Calculated band gap and mean nearest-neighbour distance of sheets that contain selenium

Calculations with LDA, performed in GPAW 26.7.0, provide the band gap and mean nearest-neighbour distance of the 7 sheets that contain selenium gathered in the following table.

```
crystal                    form  band gap (eV)  mean nearest-neighbour distance (Å)
Ga2SeS      parallel, S over Ga           1.68                               2.3841
MoSeS                  2 layers           0.84                               2.4200
Ti3TeSe3S2         single layer           0.00                               2.4565
ZrVTe2Se2          single layer           0.00                               2.5735
Ga2TeSe2           single layer           0.00                               2.5823
Ti4Te3SeS4         single layer           0.00                               2.4704
Hf4Te3SeS4         single layer           0.00                               2.5958
```

The mean nearest-neighbour distance ranges from 2.3841 Å for Ga2SeS to 2.5958 Å for Hf4Te3SeS4. The band gap and the mean nearest-neighbour distance broadly move in opposite directions: where the band gap is larger, the mean nearest-neighbour distance is usually smaller.